**Crystals of four elements: minimum optical phonon frequency, density, density of states near the Fermi level and product of resistivity and mean free path**

The table below gives the minimum optical phonon frequency, density, density of states near the Fermi level and product of resistivity and mean free path of 7 crystals of four elements, calculated with PBEsol in the unnamed plane-wave code.

| crystal | structure | min. optical phonon at Γ (cm⁻¹) | density (g/cm³) | DOS within 0.2 eV of the Fermi level (states/eV per atom) | resistivity × mean free path (×10⁻¹⁶ Ω m²) |
|---|---|---|---|---|---|
| HfVMoC2 | R3m | 115.83 | 9.83 | 0.31 | 16.893 |
| ZrNb2CN2 | I4/mmm | 135.92 | 7.86 | 0.41 | 7.265 |
| ZrTiNbN3 | Imm2 | 119.22 | 7.18 | 0.39 | 7.021 |
| TiCuRhW | P4mm | 162.71 | 11.71 | 0.74 | 12.352 |
| Ta2VCN2 | Pm | 130.62 | 11.73 | 0.28 | 17.755 |
| Ti2Ta2CN | P3m1 | 44.42 | 10.35 | 0.67 | 14.050 |
| TaNbRu3W | P4mm | 62.07 | 13.81 | 0.99 | 7.383 |

No clear pattern links the density of states near the Fermi level to the minimum optical phonon frequency in these data. Of the crystals listed, TiCuRhW has the highest minimum optical phonon frequency (162.71 cm⁻¹) and Ti2Ta2CN the lowest minimum optical phonon frequency (44.42 cm⁻¹).